This section turns to 10 crystals that contain indium, whose minimum direct gaps were computed with HSE03 as implemented in the unnamed plane-wave code and are listed in the table that follows. The crystal structures used in these calculations had previously been relaxed with PBEsol. The column of mean atomic masses stands apart from the rest, as these values follow from the formula rather than from the calculations.

```
crystal              mean atomic mass (u)  minimum direct gap (eV)
Cs2YInBr6 (Fm-3m)                   94.90                      3.3
ScAl2InN4 (P3m1)                    33.72                      2.5
Y2ScInN4 (R3m)                      49.20                      2.3
AlInP2 (Pmc2_1)                     50.94                      2.3
Sc4Al2GaInN8 (P2/m)                 33.15                      1.8
YSc2InN4 (I-4m2)                    43.71                      1.6
Ga2InAsP2 (Imm2)                    65.19                      1.4
Al4GaIn7N12 (P3m1)                  47.89                      1.4
YGa2InN4 (I-4m2)                    49.90                      1.2
InAs (zinc blende)                  94.87                      0.3
```

Within this set, Cs2YInBr6 has the largest minimum direct gap, at 3.3 eV, whereas InAs has the smallest minimum direct gap, at 0.3 eV. For the crystals considered here, knowing the minimum direct gap says little about the mean atomic mass, as no consistent relation between them can be seen.